Point defects in crystals that contain silicon: density of states near the Fermi level and maximum shift of a host atom

I ran r2SCAN calculations in VASP for 17 point defects in crystals that contain silicon. The table gives their density of states near the Fermi level and maximum shift of a host atom.

```
crystal    crystal structure                                                      defect  DOS within 0.4 eV of the Fermi level (states/eV per atom)  max. shift of a host atom (Å)
Si2Ge5Sn                P3m1                 Ge vacancy (next to 4 Si), cell of 31 atoms                                                      0.171                           2.13
Si5Ge2C3                 R3m                   C vacancy (site 3 of 3), cell of 29 atoms                                                      0.186                           1.42
ZrPtSi2               Pmc2_1                         Pt-on-Zr antisite, cell of 32 atoms                                                      0.409                           1.14
Si3GeSnC3               P3m1                         Sn-on-Ge antisite, cell of 32 atoms                                                      0.133                           0.47
TaSiC2                   R3m                                Si vacancy, cell of 27 atoms                                                      0.263                           0.41
Si7C                    Amm2                            O interstitial, cell of 33 atoms                                                      0.068                           0.39
HfTiSi3Ge                 Cm  Si vacancy (next to 1 Ge, 1 Si and 4 Ti), cell of 23 atoms                                                      0.287                           0.34
Si4GeC                  P3m1                  Si vacancy (site 2 of 4), cell of 23 atoms                                                      0.159                           0.24
PdRuSi4                 R-3m                 Si vacancy (10-fold site), cell of 23 atoms                                                      0.393                           0.23
ZrSiO                 P4/nmm                                Si vacancy, cell of 23 atoms                                                      0.285                           0.16
NiSi                    Pmmn                                Si vacancy, cell of 31 atoms                                                      0.212                           0.14
Mg14SiSb               P-6m2                Mg vacancy (next to 12 Mg), cell of 31 atoms                                                      0.363                           0.14
YAlSi                   Cmcm                                Si vacancy, cell of 35 atoms                                                      0.304                           0.07
Ca6SiBiN2              Fm-3m                         Bi-on-Si antisite, cell of 40 atoms                                                      0.380                           0.05
V3Si                   Pm-3n                                Si vacancy, cell of 31 atoms                                                      1.162                           0.05
W2Si3Ge                 P2/m                         Si-on-Ge antisite, cell of 24 atoms                                                      0.120                           0.03
Co3NiSi8               Pm-3m                                Co vacancy, cell of 23 atoms                                                      0.248                           0.02
```

There is no clear link between density of states near the Fermi level and maximum shift of a host atom among these crystals. 6 crystals in the table contain germanium. Their mean maximum shift of a host atom is 0.77 Å, against 0.25 Å for the others. The Ge vacancy in Si2Ge5Sn has the largest maximum shift of a host atom in the table, at 2.13 Å. The Co vacancy in Co3NiSi8 has the smallest, at 0.02 Å.